Calculated minimum optical phonon frequency, lattice parameter a, net spin moment per atom and maximum zone-centre phonon frequency without LO shift for crystals with the Heusler structure

This table collects calculated minimum optical phonon frequency, lattice parameter a, net spin moment per atom and maximum zone-centre phonon frequency without LO shift for 12 crystals with the Heusler structure, obtained with PBEsol in VASP.

```
crystal  min. optical phonon at Γ (cm⁻¹)   a (Å)  net moment per atom (μB)  max. phonon at Γ, no LO shift (cm⁻¹)
MnBe2Co                            253.7  5.2480                      0.75                                   555
MnAlCo2                            246.1  5.6239                      1.00                                   360
MnFe2Si                            252.1  5.5216                      0.75                                   353
TaMn2Al                            223.2  5.9280                      0.50                                   348
MnRu2Si                            212.5  5.8470                      0.75                                   308
Fe2ReSi                            178.4  5.7125                      0.65                                   302
CoNi2Si                            185.9  5.5143                      0.28                                   299
Co2ReSi                           -105.3  5.7178                      0.66                                   266
MnNi2P                             150.7  5.6045                      0.96                                   255
TaRuGe2                             32.2  6.2154                      0.32                                   190
MnPt2Sn                             64.3  6.3592                      1.01                                   179
MnCu2Sb                            114.7  6.1927                      0.95                                   162
```

In this table, the net spin moment per atom and the lattice parameter a show no clear relation. MnPt2Sn has the largest net spin moment per atom in the table, 1.01 μB, and CoNi2Si has the smallest, 0.28 μB. The 8 crystals that contain manganese have a mean net spin moment per atom of 0.83 μB, while the others have one of 0.48 μB. The phonon frequencies are listed in the table, where imaginary frequencies are written as negative numbers. Any such value means the structure is not stable in this form.